The unnamed code was used with PBEsol to calculate the lattice parameter a, density and band gap of 6 crystals of space group F-43m that contain phosphorus. The table gives the results. Unlike the other columns, the mean atomic mass is fixed by the formula. It was not calculated.

| crystal | a (Å) | mean atomic mass (u) | density (g/cm³) | band gap (eV) |
|---|---|---|---|---|
| GaAlP2 | 10.91 | 39.66 | 3.2 | 1.418 |
| Al6GaBP8 | 10.71 | 30.64 | 2.6 | 1.023 |
| Ga2AsP | 11.10 | 61.34 | 4.8 | 0.968 |
| Ga8SbP7 | 11.05 | 56.02 | 4.4 | 0.761 |
| Ga2SbP | 11.57 | 73.05 | 5.0 | 0.000 |
| Ga8Sb7P | 12.06 | 90.07 | 5.5 | 0.000 |

Ranking by lattice parameter a gives exactly the ranking by density. In lattice parameter a, Ga8Sb7P leads the table with 12.06 Å. Al6GaBP8 comes last with 10.71 Å.